**Results on band gap and ionisation energy for films with (11-20) faces**

For 9 films with (11-20) faces, the band gap and ionisation energy have been calculated with r2SCAN, using VASP 6.6.1. The results are collected in the table below. All calculations start from structures that had previously been relaxed with LDA.

<table>
<tr><th>crystal</th><th>crystal structure</th><th>film</th><th>band gap (eV)</th><th>ionisation energy (eV)</th></tr>
<tr><td>Mg2SeS(11-20)</td><td>R3m</td><td>6.1 Å</td><td>3.4</td><td>6.22</td></tr>
<tr><td>Hg2TeSe(11-20)</td><td>P3m1</td><td>4.4 Å</td><td>1.8</td><td>5.37</td></tr>
<tr><td>AlGa4As3P2(11-20)</td><td>R3m</td><td>5.9 Å</td><td>0.5</td><td>5.41</td></tr>
<tr><td>MgZn3CdS5(11-20)</td><td>R3m</td><td>5.8 Å</td><td>3.1</td><td>6.28</td></tr>
<tr><td>NaSnP(11-20)</td><td>P6_3mc</td><td>5.8 Å</td><td>1.1</td><td>4.36</td></tr>
<tr><td>LiNbO3(11-20)</td><td>R3c</td><td>5.1 Å</td><td>4.0</td><td>6.91</td></tr>
<tr><td>MgZnO2(11-20)</td><td>R3m</td><td>6.4 Å</td><td>2.4</td><td>5.62</td></tr>
<tr><td>MgZnSe2(11-20)</td><td>R3m</td><td>4.0 Å</td><td>3.3</td><td>6.33</td></tr>
<tr><td>SrAgAs(11-20)</td><td>P6_3/mmc</td><td>6.7 Å</td><td>0.2</td><td>4.06</td></tr>
</table>

Crystals with a higher ionisation energy tend to have a larger band gap as well, although the relation is not strict. This does not hold for AlGa4As3P2(11-20) and Hg2TeSe(11-20). The ionisation energy is 5.41 eV for AlGa4As3P2(11-20) and 5.37 eV for Hg2TeSe(11-20), while the band gap is 0.5 eV and 1.8 eV, so the band gap of AlGa4As3P2(11-20) is smaller. Among all entries, the ionisation energy is highest for LiNbO3(11-20), with 6.91 eV, and lowest for SrAgAs(11-20), with 4.06 eV.